Calculated density and volume per atom for crystals that contain nickel

Here are density and volume per atom for 10 crystals that contain nickel. None of these are measured. They were calculated with BEEF-vdW in VASP. Mean atomic mass comes from the formula alone. No calculation is needed.

```
crystal,structure,density (g/cm³),mean atomic mass (u),volume per atom (Å³)
TiNiO3,R-3,4.94,30.9,10.4
FeCo2Ni,Pmm2,8.62,58.1,11.2
Ni8W,I4/mmm,10.50,72.6,11.5
Ni4Mo,I4/m,9.28,66.1,11.8
NiSi,Pnma,5.87,43.4,12.3
Al7Co4NiPt2,Pm,8.14,62.4,12.7
Al7Ni5Pt2,P2/m,7.98,62.3,13.0
NiPtSi2,Pmn2_1,9.22,77.5,14.0
Ta2Ni5Pd5,Pmmm,11.70,99.0,14.0
NiPdGe2,P2_1/m,8.33,77.6,15.5
```

The largest volume per atom in the table belongs to NiPdGe2. The smallest belongs to TiNiO3. There is a tendency here. A larger volume per atom mostly means a higher mean atomic mass. Al7Ni5Pt2 and Ni8W are one exception. The volume per atom of Al7Ni5Pt2 is larger (13.0 Å³ against 11.5 Å³). But its mean atomic mass is lower (62.3 u against 72.6 u).